**Computed defect formation energy, maximum shift of a host atom and outward shift of the neighbours of point defects in crystals that contain tantalum**

The table lists defect formation energy, maximum shift of a host atom and outward shift of the neighbours for 11 point defects in crystals that contain tantalum. All values were calculated with PET-OMAD-S in UPET 0.3.1.

| crystal | crystal structure | defect | defect formation energy (eV) | max. shift of a host atom (Å) | mean outward shift of neighbours (Å) |
|---|---|---|---|---|---|
| TaNbW5Mo | R3m | W-on-Ta antisite, cell of 32 atoms | 0.2 | 0.0 | −0.019 |
| TiTaRu2 | P4/mmm | Ti-on-Ta antisite, cell of 32 atoms | −0.9 | 0.0 | −0.015 |
| TaMoCN | P3m1 | C-on-N antisite (next to 6 Ta), cell of 32 atoms | 1.9 | 0.0 | −0.009 |
| TaNb2WC2 | P3m1 | C vacancy (next to 3 Nb and 3 W), cell of 23 atoms | 2.1 | 0.1 | 0.004 |
| Ta4NbC5 | R-3m | C vacancy (site 3 of 3), cell of 39 atoms | 0.5 | 0.1 | 0.056 |
| TiTaNb2C4 | P2/m | Nb vacancy (site 1 of 2), cell of 31 atoms | 5.4 | 0.1 | 0.017 |
| ZrTa5C6 | P-3m1 | Ta vacancy (site 2 of 3), cell of 35 atoms | 4.7 | 0.1 | 0.016 |
| Ta7NbC8 | C2/m | C vacancy (site 1 of 4), cell of 31 atoms | 0.2 | 0.1 | 0.067 |
| Ti2TaNbC4 | P2/m | Ti vacancy (site 2 of 2), cell of 31 atoms | 6.9 | 0.1 | 0.041 |
| TaRe | Cmmm | Ta vacancy, cell of 31 atoms | 2.8 | 0.1 | −0.053 |
| Zr2TaCo2Si3 | Cmc2_1 | Ta vacancy, cell of 47 atoms | 3.1 | 0.2 | −0.029 |

Of all entries, the C vacancy in Ta7NbC8 has the largest outward shift of the neighbours (0.067 Å) and the Ta vacancy in TaRe the smallest (−0.053 Å). Sorting the table by maximum shift of a host atom leaves the outward shift of the neighbours without any clear pattern. The 7 crystals that contain carbon have a mean outward shift of the neighbours of 0.027 Å, the others one of −0.029 Å. These are neutral defects, and their energies take the pure elements as the source and sink of atoms.